Calculation of maximum gap near the Fermi level, defect formation energy and maximum shift of a host atom for point defects in crystals that contain tellurium

For 14 point defects in crystals that contain tellurium, the maximum gap near the Fermi level, defect formation energy and maximum shift of a host atom were calculated with the unnamed plane-wave code at the r2SCAN level. The results are given in the table.

```
crystal      crystal structure                                               defect  max. gap near the Fermi level (eV)  defect formation energy (eV)  max. shift of a host atom (Å)
Zn4TeSe2S                I-42m                         Se vacancy, cell of 31 atoms                                2.03                           3.8                            0.9
Zn4Te2SeS                   Cm                     O interstitial, cell of 33 atoms                                1.57                          -0.2                            0.7
In8TeSeS6                   Cm     Se-on-S antisite (site 4 of 4), cell of 32 atoms                                1.49                           0.2                            0.1
Cs2MnTe2                  Ibam                         Te vacancy, cell of 29 atoms                                1.42                           3.8                            0.4
Zn5Cd5Te8S2                 Cm                    Zn interstitial, cell of 41 atoms                                1.17                           1.3                            1.2
Zn5Te3S2                   R3m                     H interstitial, cell of 31 atoms                                1.01                           1.7                            0.6
Bi2Sb4Te9                    –    Sb vacancy (site 1 of 4), sheet, cell of 29 atoms                                0.88                           2.0                            0.3
Zn2Cd3Te3S2                R3m  S vacancy (next to 3 Cd and 1 Zn), cell of 29 atoms                                0.77                           3.3                            0.7
MgZnTe2                    R3m    Te-on-Zn antisite (site 2 of 2), cell of 32 atoms                                0.72                           2.7                            0.4
SnPbTeS                    R3m                         Te vacancy, cell of 27 atoms                                0.71                           2.1                            0.7
ZnCd5Te5S                 P3m1     S-on-Te antisite (site 2 of 5), cell of 36 atoms                                0.63                          -0.1                            0.2
BeCu2GeTe4                 I-4                    Ge interstitial, cell of 41 atoms                                0.43                           2.1                            1.9
ZrGeTe4                 Cmc2_1                  Ge-on-Zr antisite, cell of 36 atoms                                0.25                           4.3                            0.5
Ge3SnTe2Se2                 Pm    Sn-on-Te antisite (6-fold site), cell of 32 atoms                                0.20                           1.5                            0.3
```

Of all entries, the Se vacancy in Zn4TeSe2S has the largest maximum gap near the Fermi level and the Sn-on-Te antisite in Ge3SnTe2Se2 the smallest, with 2.03 eV and 0.20 eV respectively. The maximum shift of a host atom and the maximum gap near the Fermi level appear to be unrelated within this set. The 3 crystals that contain germanium have a mean maximum gap near the Fermi level of 0.29 eV, while the mean for the others is 1.13 eV.